The following data cover 9 sheets that contain vanadium. Their net spin moment per atom, mean nearest-neighbour distance and work function were calculated with PBEsol, using VASP.

| crystal | net moment per atom (μB) | mean nearest-neighbour distance (Å) | work function (eV) |
|---|---|---|---|
| VCrF6 | 0.62 | 1.923 | 6.025 |
| VCrCl6 | 0.62 | 2.329 | 5.787 |
| HfVSe2S2 | 0.18 | 2.446 | 5.473 |
| Zr2V2Se5S3 | 0.16 | 2.476 | 5.417 |
| VCrBr6 | 0.62 | 2.484 | 5.534 |
| VSbSe4 | 0.04 | 2.516 | 5.254 |
| VCrI6 | 0.62 | 2.694 | 5.228 |
| NbVTe4 | 0.28 | 2.716 | 5.060 |
| HfVTe4 | 0.24 | 2.746 | 4.829 |

Crystals with a larger mean nearest-neighbour distance tend to have a smaller work function. One departure from the tendency involves VCrBr6 and HfVSe2S2. Although VCrBr6 has the larger mean nearest-neighbour distance of the two, at 2.484 Å against 2.446 Å, its work function of 5.534 eV is larger than the 5.473 eV of HfVSe2S2. The values of mean nearest-neighbour distance span the interval between VCrF6, with 1.923 Å, and HfVTe4, with 2.746 Å.